# Results for crystals that contain sulfur: densities of states near the Fermi level

Calculations with PBE in VASP gave the densities of states near the Fermi level of 6 crystals that contain sulfur, which are listed in the table. Structure relaxation had been done earlier with rVV10. The mean atomic masses were derived from the formulas alone.

| crystal | structure | DOS within 0.2 eV of the Fermi level (states/eV per atom) | mean atomic mass (u) |
|---|---|---|---|
| Ga2Ge2S5 | P-3m1 | 0.081 | 49 |
| SiSBr2 | C2/m | 0.312 | 55 |
| CoSBr | Pmmn | 0.300 | 57 |
| SiSI2 | C2/m | 0.462 | 78 |
| PtWSe2S2 | P2/m | 0.553 | 100 |
| Hg2SeS | Amm2 | 0.387 | 128 |

A higher mean atomic mass tended to go with a higher density of states near the Fermi level. An exception appeared between CoSBr and SiSBr2. The mean atomic mass was 57 u for CoSBr and 55 u for SiSBr2, but the density of states near the Fermi level was 0.300 states/eV per atom and 0.312 states/eV per atom, so the density of states near the Fermi level of CoSBr was lower. The density of states near the Fermi level was highest for PtWSe2S2, with 0.553 states/eV per atom, and lowest for Ga2Ge2S5, with 0.081 states/eV per atom.